# Computed mean nearest-neighbour distance and surface energy of selected films with (100) faces

For 7 films with (100) faces, mean nearest-neighbour distance and surface energy were computed at the MACE-MPA-0 level using MACE and are summarized in the table.

```
crystal        crystal structure    film  mean nearest-neighbour distance (Å)  surface energy (J/m²)
Al2O3(100)                  C2/m  17.2 Å                                1.802                    0.6
V3B4(100)                   Immm   7.4 Å                                1.932                    3.9
VNi2(100)                   Immm   6.2 Å                                2.416                    2.6
Zn4CdSe5(100)              I-4m2   4.1 Å                                2.428                    0.2
TiSi(100)                   Pnma   9.8 Å                                2.440                    2.3
NbAs(100)                 I4_1md   5.2 Å                                2.589                    2.1
Ti2NiSn(100)                Ama2   9.1 Å                                2.605                    1.3
```

Among the listed crystals, surface energy is highest for V3B4(100) (3.9 J/m²) and lowest for Zn4CdSe5(100) (0.2 J/m²). The data give no consistent trend linking mean nearest-neighbour distance to surface energy.